We consider here 9 crystals that contain titanium, whose bulk modulus, density and elastic constant C33 were computed with SevenNet-l3i5 in SevenNet and are listed in the table that follows.

| crystal | structure | bulk modulus (GPa) | density (g/cm³) | C33 (GPa) |
|---|---|---|---|---|
| LaScTiAlO6 | R3 | 160.44 | 5.053 | 228.29 |
| Ti3GaO6 | R3 | 187.47 | 4.855 | 229.93 |
| Ti2MnCo | P4/mmm | 207.17 | 6.607 | 297.47 |
| ZrHfTi2N4 | I4/mmm | 272.18 | 8.007 | 544.89 |
| BaSrTiSnO6 | P4/mmm | 151.32 | 6.006 | 280.35 |
| ZrHf2TiN4 | P4mm | 260.45 | 10.036 | 475.30 |
| Ti2NbN3 | P-3m1 | 282.94 | 6.337 | 415.01 |
| HfTi2CN2 | P-3m1 | 230.73 | 8.188 | 407.61 |
| HfTi4CrN6 | P3m1 | 224.72 | 7.138 | 313.92 |

The elastic constant C33 and the bulk modulus broadly rise together: where the one is higher, the other is usually higher as well. Compare ZrHfTi2N4 with Ti2NbN3. With 544.89 GPa against 415.01 GPa, ZrHfTi2N4 has a higher elastic constant C33, yet its bulk modulus of 272.18 GPa is lower than the 282.94 GPa of Ti2NbN3.

The bulk modulus ranges from 151.32 GPa for BaSrTiSnO6 to 282.94 GPa for Ti2NbN3. Those crystals that contain oxygen, 3 in number, average 166.41 GPa in bulk modulus, whereas the rest average 246.37 GPa.